Crystals of space group Pmmm: maximum atomic spin moment, density of states near the Fermi level and Fermi velocity

Calculations with r2SCAN in VASP provide the maximum atomic spin moment, density of states near the Fermi level and Fermi velocity of the 14 crystals of space group Pmmm shown in the table below. The crystal structures had been relaxed beforehand with PBE.

| crystal | max. spin moment of an atom (μB) | DOS within 0.2 eV of the Fermi level (states/eV per atom) | mean Fermi velocity (×10⁵ m/s) |
|---|---|---|---|
| MnFe2Co | 3.3 | 0.60 | 3.86 |
| Mn2HgGe | 3.6 | 0.67 | 3.94 |
| MnCo3 | 3.3 | 0.72 | 3.30 |
| FeNi2Pt | 3.2 | 0.78 | 3.30 |
| TiAlCoPt | 1.5 | 0.43 | 4.17 |
| MnCoNiPt | 3.8 | 0.55 | 5.04 |
| FeNiAuPt | 3.4 | 0.65 | 3.15 |
| MnFeNiPt | 3.8 | 0.51 | 4.84 |
| MnFe2Ni | 3.4 | 0.60 | 3.74 |
| CoNiPt2 | 2.2 | 0.96 | 3.41 |
| Ni3Cu | 0.7 | 1.07 | 2.48 |
| CoNiRu2 | 1.7 | 1.13 | 3.45 |
| LiFeNiPt | 3.3 | 0.56 | 4.46 |
| MnNiPdPt | 4.0 | 0.59 | 4.38 |

At the extremes of the table are MnCoNiPt, whose Fermi velocity of 5.04 ×10⁵ m/s is the highest Fermi velocity listed, and Ni3Cu, whose Fermi velocity of 2.48 ×10⁵ m/s is the lowest Fermi velocity. As a rule, though with some exceptions, the crystals with a higher Fermi velocity are those with a lower density of states near the Fermi level. One departure concerns CoNiRu2 and FeNiAuPt. With a Fermi velocity of 3.45 ×10⁵ m/s, CoNiRu2 exceeds FeNiAuPt (3.15 ×10⁵ m/s), while its density of states near the Fermi level, at 1.13 states/eV per atom, is higher than that of FeNiAuPt, at 0.65 states/eV per atom. The 7 crystals that contain manganese have a mean Fermi velocity of 4.16 ×10⁵ m/s, compared with 3.49 ×10⁵ m/s for the remainder.